Each of the 17 point defects in crystals that contain titanium in the table was calculated with PBEsol in the unnamed code, and the rows give the resulting substitution energy and change in volume per atom.

```
crystal,crystal structure,defect,substitution energy (eV),change in volume (%)
TiAlCu2,Heusler,"Ni-doped, cell of 32 atoms",-0.75,-0.4
Ti5Ga4,P6_3/mcm,"Ge-doped, cell of 36 atoms",-0.74,0.0
TiTaC2,R-3m,"Zr-doped, cell of 32 atoms",-0.37,0.9
TiAu2,I4/mmm,"Hf-doped, cell of 27 atoms",-0.35,1.2
ZrTiPd2Si4,Pm,"As-doped, cell of 32 atoms",-0.03,0.6
Ti2CuAg,P4mm,"Sc-doped, cell of 32 atoms",0.17,1.1
Ti,P6/mmm,"Sc-doped, cell of 36 atoms",0.22,0.9
Ti4Si5Ge3,C2,"Al-doped, cell of 36 atoms",0.23,0.2
Ti3PbO7,P2_1/m,"Ge-doped, cell of 44 atoms",0.45,-0.9
HfTiGa4,I-4m2,"In-doped, cell of 24 atoms",0.71,1.8
ZrTiH2,Pmmm,"W-doped, cell of 32 atoms",1.35,-0.9
TiVRuC,P-3m1,"B-doped, cell of 32 atoms",1.50,0.6
TiNiO3,R-3,"N-doped, cell of 40 atoms",3.66,-0.4
K2TiWO6,Amm2,"N-doped, cell of 30 atoms",4.13,-0.6
Ti2AlN,P6_3/mmc,"Pb-doped, cell of 32 atoms",5.07,3.4
TiO2,I4_1/amd,"As-doped, cell of 30 atoms",7.49,5.6
TiSiO4,C2,"Bi-doped, cell of 36 atoms",7.64,-3.3
```

The substitution energy spans from −0.75 eV for Ni-doped TiAlCu2 to 7.64 eV for Bi-doped TiSiO4. The substitution energy and the change in volume per atom show no clear relation in this table. A mean substitution energy of 4.67 eV is found for the 5 crystals that contain oxygen, compared with 0.58 eV for all others. The energies listed are for neutral defects, where atoms are exchanged with the pure elements.